# Comparing single layers by net spin moment per atom and band gap

For 6 single layers, we calculated the net spin moment per atom and band gap with PBEsol, using SIESTA, and gathered the results in the table. The atomic positions and cell shapes come from an earlier relaxation with rev-vdW-DF2.

| crystal | net moment per atom (μB) | band gap (eV) |
|---|---|---|
| FeBr2 | 1.33 | 0.00 |
| FeCl3 | 1.25 | 0.33 |
| FeNi2Br6 | 0.89 | 0.00 |
| FeC2S2N2 | 0.57 | 0.00 |
| NiSnBr6 | 0.25 | 1.18 |
| TiNiCl6 | 0.25 | 1.26 |

A larger net spin moment per atom mostly comes with a smaller band gap. The trend does not hold for FeCl3 and FeC2S2N2. With 1.25 μB against 0.57 μB, FeCl3 is the one whose net spin moment per atom is larger, but its band gap is larger (0.33 eV against 0.00 eV). Averaged over the 3 crystals that contain nickel, the net spin moment per atom is 0.46 μB. Averaged over all the others, it is 1.05 μB.